# Net spin moments per atom in a set of crystals that contain molybdenum

The following table contains calculated values: the net spin moments per atom of 9 crystals that contain molybdenum, obtained with revPBE in GPAW 26.7.0. Structural relaxation was carried out beforehand, with PBE. The mean atomic mass is not a result of the calculations. It follows directly from the chemical formula.

| crystal | structure | net moment per atom (μB) | mean atomic mass (u) |
|---|---|---|---|
| MoO2 | P4_2/mnm | 0.7 | 43 |
| V2WMoO8 | P1 | 0.5 | 42 |
| MnMoP2 | P-3m1 | 0.4 | 53 |
| Ta4Co2WMo | P4/mmm | 0.3 | 140 |
| Li4Fe3MoP4 | Amm2 | 0.2 | 35 |
| Co6WMo | P-6m2 | 0.2 | 79 |
| ZrHf2MoO8 | P2 | 0.2 | 56 |
| Zr2HfMoS8 | C2/m | 0.1 | 59 |
| MnZnAl9Mo | P-6m2 | 0.1 | 38 |

A mean net spin moment per atom of 0.5 μB is found for the 3 crystals that contain oxygen, compared with 0.2 μB for the rest. Sorting the crystals by mean atomic mass gives no recognizable order in the net spin moment per atom.